**Calculated densities of states near the Fermi level of crystals that contain tungsten**

For 6 crystals that contain tungsten, we calculated the densities of states near the Fermi level with LDA+SOC, using GPAW 26.7.0. The results are collected in the table below. The geometries used throughout were relaxed beforehand with PBE, a different method from the one used for the properties. The mean atomic mass needs no calculation beyond the formula of each crystal.

```
crystal     structure  mean atomic mass (u)  DOS within 0.2 eV of the Fermi level (states/eV per atom)
Pt3W           I4/mmm                   192                                                       0.74
WN            WC type                    99                                                       0.55
AlPtW6           Pm-3                   166                                                       0.52
HfW2      cubic Laves                   182                                                       0.49
TiWGe2           Pmm2                    94                                                       0.44
TaWMo2P4         Pmm2                    85                                                       0.39
```

The density of states near the Fermi level ranges from 0.39 states/eV per atom for TaWMo2P4 to 0.74 states/eV per atom for Pt3W. Crystals with a higher density of states near the Fermi level mostly show a higher mean atomic mass too, although not every pair need follow this. One exception is given by WN and HfW2: the density of states near the Fermi level is higher for WN (0.55 states/eV per atom) than for HfW2 (0.49 states/eV per atom), while the mean atomic mass is lower for WN (99 u) than for HfW2 (182 u).